Below you will find 12 crystals that contain tungsten, together with their mean nearest-neighbour distance, density and formation energy. These numbers were calculated using the unnamed code and HSE06.

```
crystal,structure,mean nearest-neighbour distance (Å),density (g/cm³),formation energy (eV/atom)
VIr4W3,Imm2,2.609,19.496,-0.296
Ta3WN4,P-6m2,2.202,15.476,-0.978
WB2,P6/mmm,1.956,13.106,-0.040
ZrTiW2N2,Amm2,2.031,11.429,-0.652
Ir3WO8,Immm,1.939,11.385,-1.119
V2W,I4/mmm,2.616,11.361,-0.049
WMo3N4,P-6m2,2.141,11.041,-0.209
Ti2CuW,P4/mmm,2.697,9.298,-0.003
CrWPO,P4/nmm,2.213,7.160,-0.925
WO3,P4/nmm,1.807,6.938,-2.116
W3MoO12,P4,1.798,6.346,-2.047
BaW2Se6,C2/m,2.538,6.316,-0.695
```

There is a tendency here: the higher the formation energy, the larger the mean nearest-neighbour distance. It does not hold for every pair. Compare WB2 with BaW2Se6. Although WB2 has the higher formation energy of the two (-0.040 eV/atom and -0.695 eV/atom), its mean nearest-neighbour distance of 1.956 Å is smaller than the 2.538 Å of BaW2Se6. Of the crystals in the table, Ti2CuW has the largest mean nearest-neighbour distance, at 2.697 Å, and W3MoO12 has the smallest, at 1.798 Å.